Calculations with AM05 in VASP 6.6.1 provided the band gaps of the 13 crystals of space group I-4 in the table. The calculations used crystal structures that had been relaxed with PBEsol. Values of the mean atomic mass were obtained from the formula, not from the calculations.

```
crystal,band gap (eV),mean atomic mass (u)
In2HgTe4,0.5,134.4
Ga2HgTe4,0.8,121.5
ZnAu2SnSe4,0.0,111.7
In5As4P,0.0,90.5
CaMgW2Se8,0.0,88.7
NaAuRe2O8,1.2,60.0
BaCaW2O8,4.3,56.1
Cu2ZnSnS4,0.2,54.9
NaInRe2O8,1.6,53.2
NaCuRe2O8,2.0,48.9
Si4PbC5,1.8,38.0
Si4SnC5,1.5,29.1
Si5GeN8,3.6,23.2
```

Crystals with a higher mean atomic mass tend to have a smaller band gap, although not without exception. One deviation concerns BaCaW2O8 and Si4SnC5: with 56.1 u against 29.1 u, BaCaW2O8 has the higher mean atomic mass, yet its band gap, 4.3 eV, is larger than the 1.5 eV of Si4SnC5. A further exception is In2HgTe4: its mean atomic mass of 134.4 u is higher than that of In5As4P (90.5 u), yet its band gap of 0.5 eV is larger than that of In5As4P (0.0 eV). The 4 crystals that contain oxygen have a mean band gap of 2.3 eV, compared with 0.9 eV for the others.